We calculated the density of states near the Fermi level and Fermi velocity of 13 crystals of space group P3m1 that contain antimony with PBE, using FLEUR. The results are shown in the table below. These calculations did not relax the structures themselves. The structures had already been relaxed with PBEsol. The mean atomic mass in the table comes from the formula of each crystal, not from the calculations.

| crystal | mean atomic mass (u) | DOS within 0.2 eV of the Fermi level (states/eV per atom) | mean Fermi velocity (×10⁵ m/s) |
|---|---|---|---|
| FeNiSbBr | 79 | 1.266 | 1.771 |
| FeNiSbI | 91 | 0.985 | 2.309 |
| SrSiSb2 | 90 | 0.892 | 2.614 |
| BaSiSb2 | 102 | 0.868 | 3.385 |
| B2SbN | 39 | 0.238 | 4.266 |
| In2SbN | 91 | 0.383 | 4.837 |
| InAuSb2 | 139 | 0.530 | 6.475 |
| PdPtBiSb | 158 | 0.530 | 7.235 |
| PdPtPbSb | 158 | 0.446 | 7.635 |
| AuPdSiSb | 113 | 0.397 | 8.359 |
| GaAuPdSb | 124 | 0.340 | 8.479 |
| InAuPdSb | 135 | 0.346 | 8.524 |
| AuPdSnSb | 136 | 0.396 | 8.687 |

The mean atomic mass and the Fermi velocity tend to go together here. In most cases, a crystal whose mean atomic mass is higher also has a Fermi velocity that is higher, although there can be exceptions. PdPtBiSb does not follow this pattern. Its mean atomic mass of 158 u is higher than the 135 u of InAuPdSb, yet its Fermi velocity, 7.235 ×10⁵ m/s, is lower than that of InAuPdSb (8.524 ×10⁵ m/s). Of all the crystals in the table, AuPdSnSb has the highest Fermi velocity, at 8.687 ×10⁵ m/s, and FeNiSbBr has the lowest Fermi velocity, at 1.771 ×10⁵ m/s. If we pick out the 6 crystals that contain palladium, their mean Fermi velocity comes to 8.153 ×10⁵ m/s. The others have a mean Fermi velocity of 3.665 ×10⁵ m/s.